## Calculated outward shift of the neighbours, defect formation energy and maximum shift of a host atom of point defects in crystals that contain ruthenium

Here we consider 11 point defects in crystals that contain ruthenium and report their outward shift of the neighbours, defect formation energy and maximum shift of a host atom, which were calculated at the r2SCAN level with the unnamed plane-wave code.

```
crystal,crystal structure,defect,mean outward shift of neighbours (Å),defect formation energy (eV),max. shift of a host atom (Å)
RuWO4,P-42_1m,"W vacancy, cell of 23 atoms",0.220,5.3,0.3
Ru3Mo,P6_3/mmc,"Mo vacancy, cell of 23 atoms",-0.035,3.3,0.1
Al8CoCuRu2,P4/mmm,"Ru vacancy (next to 8 Al and 2 Co), cell of 23 atoms",-0.058,2.9,0.1
RuAs2,Pnnm,"As vacancy, cell of 23 atoms",0.175,2.7,0.3
TiAlRu2,P4/mmm,"Ru-on-Al antisite, cell of 32 atoms",-0.010,2.7,0.1
NiRuSi2,P2_1,"Ru vacancy, cell of 31 atoms",-0.064,2.2,0.2
ThRu2Ge2,I4/mmm,"Ru vacancy, cell of 24 atoms",-0.192,1.5,0.2
BaCuRuAs2,I-4m2,"Ru vacancy, cell of 24 atoms",0.062,0.4,0.1
PtRu2,Immm,"Ru-on-Pt antisite, cell of 27 atoms",-0.038,0.2,0.0
PtRu3,Imm2,"Ru-on-Pt antisite, cell of 36 atoms",-0.027,-0.2,0.0
AlGa5Ru6,Pmmm,"Al-on-Ga antisite (site 1 of 3), cell of 24 atoms",0.004,-0.8,0.0
```

The outward shift of the neighbours does not follow the maximum shift of a host atom in any recognizable way across these crystals.

Throughout, the defects are neutral, and the energies assume that atoms are exchanged with the pure elements.